### Calculated maximum atomic spin moment and density of states near the Fermi level of point defects in crystals that contain iron

Calculations with PBEsol, run in FLEUR MaX-R8.1, supply the maximum atomic spin moment and density of states near the Fermi level of the 13 point defects in crystals that contain iron in the table. The structures we use had previously been relaxed with a different method, PBE.

| crystal | crystal structure | defect | max. spin moment of an atom (μB) | DOS within 0.4 eV of the Fermi level (states/eV per atom) |
|---|---|---|---|---|
| Fe3Pt | Cu3Au type | 4.17% Co | 2.756 | 1.101 |
| Fe5Co | P-3m1 | 20% Cu, −0.8% biaxial strain in the (0001) plane | 2.225 | 1.231 |
| LuFe2 | cubic Laves | 25% Sc | 1.782 | 0.916 |
| Fe3CoNi2 | P4/mmm | 16.7% Ru, +1% biaxial strain in the (001) plane | 2.645 | 1.213 |
| Fe3CoB4 | Pm | 25% P | 0.718 | 0.728 |
| Fe8CN | Fm-3m | 12.5% Ni | 2.942 | 0.910 |
| FeRh | CsCl type | 25% Mn | 3.622 | 0.921 |
| FeNi | P4mm | 25% Al | 2.714 | 0.842 |
| FeNiPt | P3m1 | 25% Co, −1% biaxial strain in the (0001) plane | 2.876 | 0.966 |
| FeCoMo4B4 | P4/m | 25% Ga | 1.917 | 0.704 |
| Zr2FeCo3 | R-3m | 25% Na | 2.195 | 1.099 |
| FeCo | CsCl type | 25% Ru | 2.858 | 0.776 |
| Al3FeCo4 | Im-3m | Co vacancy, cell of 31 atoms | 2.663 | 0.556 |

The density of states near the Fermi level varies from crystal to crystal without any evident link to the maximum atomic spin moment.